**Results for point defects in crystals that contain selenium: gap between filled and empty levels, defect formation energy, outward shift of the neighbours and maximum shift of a host atom**

The table below lists the gap between filled and empty levels, defect formation energy, outward shift of the neighbours and maximum shift of a host atom of 9 point defects in crystals that contain selenium. All values were calculated with PBEsol in VASP 6.6.1.

| crystal | crystal structure | defect | gap between filled and empty levels (eV) | defect formation energy (eV) | mean outward shift of neighbours (Å) | max. shift of a host atom (Å) |
|---|---|---|---|---|---|---|
| K2Se | I4/mmm | K vacancy, +1.5% biaxial strain in the (001) plane, cell of 23 atoms | 0.000 | 2.8 | 0.129 | 0.213 |
| Sb2TeSeS | – | Se vacancy, sheet, cell of 34 atoms | 0.157 | 1.8 | -0.170 | 0.405 |
| Zn6TeSe3S2 | P3m1 | Se-on-S antisite (site 2 of 2), cell of 36 atoms | 0.333 | 0.2 | 0.091 | 0.109 |
| Sb4Te5Se | C2/m | Se-on-Te antisite (site 1 of 3), cell of 30 atoms | 0.058 | -0.1 | -0.046 | 0.061 |
| ZnHgSeSO8 | Pm | O vacancy (site 3 of 6), cell of 23 atoms | 1.829 | 2.5 | -0.191 | 0.261 |
| MgZnSeS | P3m1 | Se-on-S antisite (site 3 of 3), cell of 48 atoms | 1.793 | 0.2 | 0.080 | 0.088 |
| Mg4Se3S | Pm | S vacancy, cell of 31 atoms | 1.903 | 4.2 | -0.203 | 0.325 |
| Pb6Te2Se3S | Pm | S-on-Pb antisite (site 2 of 6), cell of 24 atoms | 0.372 | 2.1 | 0.076 | 0.245 |
| Cd3Te2Se | Pm | Te-on-Se antisite (site 2 of 2), cell of 24 atoms | 0.475 | 0.4 | 0.117 | 0.130 |

Crystals with a higher defect formation energy tend to have a larger maximum shift of a host atom as well. One exception is the K vacancy in K2Se. Its defect formation energy of 2.8 eV exceeds the 1.8 eV of the Se vacancy in Sb2TeSeS, but its maximum shift of a host atom (0.213 Å) is smaller than that of the Se vacancy in Sb2TeSeS (0.405 Å). Of all crystals in the table, the Se vacancy in Sb2TeSeS has the largest maximum shift of a host atom, at 0.405 Å. The smallest maximum shift of a host atom belongs to the Se-on-Te antisite in Sb4Te5Se, at 0.061 Å.